Crystals of space group I4/m: density and band gap

The table below lists the density and band gap of 14 crystals of space group I4/m, calculated with r2SCAN in VASP. Mean atomic masses were obtained from the formulas, not from the calculations.

```
crystal    mean atomic mass (u)  density (g/cm³)  band gap (eV)
Sc4AlN5                   27.68            4.220           0.68
V4N5                      30.42            5.591           0.00
K4NaCl5                   35.66            2.023           5.78
YZr4O10                   40.92            5.967           0.00
Li6I3N                    43.63            3.358           3.07
Sr2NbSnO6                 48.29            5.833           0.00
Sr2TiIrO6                 51.13            6.980           0.00
Lu2ScAlO6                 51.79            7.846           4.15
Ba2NbSnO6                 58.23            6.505           0.00
Sr2HfTaO6                 63.07            7.837           0.00
ZrTiPb2O6                 64.95            8.187           2.50
Ag4TeS5                   71.94            6.155           0.00
Ga2Te5                   111.06            5.633           1.28
Au4TeSe5                 131.03           10.191           0.00
```

Where the density is higher, the mean atomic mass is in most cases higher too. For Sr2TiIrO6 and Ga2Te5, the tendency is reversed. Although Sr2TiIrO6 has the higher density (6.980 g/cm³ against 5.633 g/cm³), its mean atomic mass of 51.13 u is lower than that of Ga2Te5, 111.06 u.

Why is Ga2Te5 less dense than Sr2TiIrO6 despite heavier atoms? Each atom of Ga2Te5 takes up 32.7 Å³, against 12.2 Å³ in Sr2TiIrO6, and that accounts for the difference. Averaged over the 3 crystals that contain nitrogen, the density is 4.390 g/cm³, compared with 6.651 g/cm³ for the rest.